**Calculated band gaps for crystals that contain sulfur**

Calculated values of band gaps are given for 15 crystals that contain sulfur. The calculations used HSE06 in PySCF. The crystal structures had been relaxed beforehand with PBEsol. The mean atomic mass is not a calculated result but follows from the formula.

| crystal | structure | mean atomic mass (u) | band gap (eV) |
|---|---|---|---|
| Cd3HgSeS3 | Pm | 89.1 | 1.12 |
| Pb3Se2S | P-3m1 | 135.3 | 0.72 |
| Cd4TeSe2S | Pmm2 | 95.9 | 1.16 |
| Pb2SeS | R-3m | 131.4 | 0.74 |
| RbLaS2 | R-3m | 72.1 | 3.31 |
| Ca4TeS3 | Pm-3m | 48.0 | 3.03 |
| ZnHgS2 | P6_3mc | 82.5 | 1.20 |
| ZnS | P6_3mc | 48.7 | 3.19 |
| Pb2SeS | P4/mmm | 131.4 | 0.68 |
| Sn4TeSeS2 | P2/m | 93.2 | 0.00 |
| LiAgS | half-Heusler | 49.0 | 1.04 |
| HgS | P3_121 | 116.3 | 1.82 |
| AlCuS2 | I-42d | 38.7 | 2.82 |
| CaS | rock salt | 36.1 | 3.53 |
| SiSnS4 | I-4 | 45.8 | 3.21 |

Where the mean atomic mass is higher, the band gap is mostly smaller. RbLaS2 and AlCuS2 run against this: RbLaS2 has the higher mean atomic mass (72.1 u against 38.7 u), yet its band gap is larger, 3.31 eV against 2.82 eV. HgS and LiAgS also run against the tendency. The mean atomic mass of HgS is higher (116.3 u versus 49.0 u), but its band gap is larger than that of LiAgS (1.82 eV versus 1.04 eV).